# Calculated lattice parameter c and Poisson's ratio for crystals of space group Amm2 that contain phosphorus

For 8 crystals of space group Amm2 that contain phosphorus, the table gives the lattice parameter c and Poisson's ratio as calculated in Quantum ESPRESSO 7.5 at the PBEsol level.

```
crystal,c (Å),Poisson's ratio
TiPN3,8.5051,0.3560
ZrPN3,8.8694,0.3473
HfPN3,8.7687,0.3352
Al4P3N,10.3543,0.2814
GaIn3P4,11.5381,0.2812
Al4AsP3,11.0353,0.2733
Ga2In2AsP3,11.4820,0.2723
Al4As3P,11.2508,0.2690
```

TiPN3 has the highest Poisson's ratio in the table, 0.3560, and Al4As3P has the lowest Poisson's ratio, 0.2690. Crystals with a higher Poisson's ratio mostly have a smaller lattice parameter c. The tendency does not hold for GaIn3P4 and Al4As3P. Although GaIn3P4 has a higher Poisson's ratio (0.2812 against 0.2690), its lattice parameter c of 11.5381 Å is larger than the 11.2508 Å of Al4As3P.